The table lists the formation energies of 7 crystals that contain silicon, calculated with PBEsol in GPAW 26.7.0. The mean atomic mass is not a calculated result. It follows from the formula.

```
crystal            mean atomic mass (u)  formation energy (eV/atom)
HfSi (rock salt)                  103.3                      −0.597
Ag2HgSiO4 (Pc)                     63.6                      −1.074
CoPtRuSi6 (P-3m1)                  58.2                      −0.459
CoSiGe (P6_3/mmc)                  53.2                       0.112
MoSi2 (fluorite)                   50.7                       0.295
Si7Ge2SnC2 (Cm)                    40.4                       0.256
Ti4SiC (Imma)                      38.6                      −0.313
```

At 0.295 eV/atom, the formation energy of MoSi2 is the highest. At −1.074 eV/atom, that of Ag2HgSiO4 is the lowest. Crystals with a higher mean atomic mass mostly have a lower formation energy. MoSi2 and Ti4SiC go against it. Although the mean atomic mass of MoSi2 (50.7 u) is higher than that of Ti4SiC (38.6 u), its formation energy (0.295 eV/atom) is higher than the −0.313 eV/atom of Ti4SiC.